Using UPET, the volume per atom, minimum optical phonon frequency, maximum zone-centre phonon frequency without LO shift and elastic constant C11 of 13 crystals that contain boron were calculated with PET-OMAD-S. The results are set out in the table below.

```
crystal             volume per atom (Å³)  min. optical phonon at Γ (cm⁻¹)  max. phonon at Γ, no LO shift (cm⁻¹)  C11 (GPa)
BSbN2 (P3m1)                        10.6                           168.22                                 828.1        366
YB6 (Pm-3m)                          9.7                          -204.67                                1352.1        359
ScBO3 (R-3c)                         9.9                           185.55                                1204.8        328
HfTiB2 (R-3m)                       12.5                           219.48                                 525.3        251
Ga5BSb2N4 (P3m1)                    14.9                            26.10                                 975.3        192
InB2P3 (I-4m2)                      15.3                            97.74                                 699.3        191
Ti2GaB (P6_3/mmc)                   14.3                            85.92                                 599.5        180
Sc6CdB2Sb (P4/mmm)                  19.6                            76.50                                 504.6        178
InB2SbP2 (P3m1)                     17.8                            74.38                                 713.3        145
Ga2BSbAs2 (I-4m2)                   21.0                            63.04                                 556.8        122
AlIn4BP6 (P3m1)                     22.2                            35.69                                 668.8        101
In2BSb3 (I-4m2)                     28.2                            36.86                                 465.7         84
NaBS2 (R3m)                         17.5                            74.98                                 929.9         23
```

Of all the crystals listed, BSbN2 has the highest elastic constant C11 (366 GPa) and NaBS2 the lowest (23 GPa). Crystals with a higher elastic constant C11 mostly have a smaller volume per atom. The tendency has exceptions. One is Ga2BSbAs2, which has a higher elastic constant C11 than NaBS2 (122 GPa against 23 GPa) but a volume per atom of 21.0 Å³, larger than the 17.5 Å³ of NaBS2.

Where the table gives a negative phonon frequency, the frequency is in fact imaginary. This means the structure cannot be stable as it stands. Calculations of this kind do not show whether all of these crystals can actually be made, and some of them exist only on paper.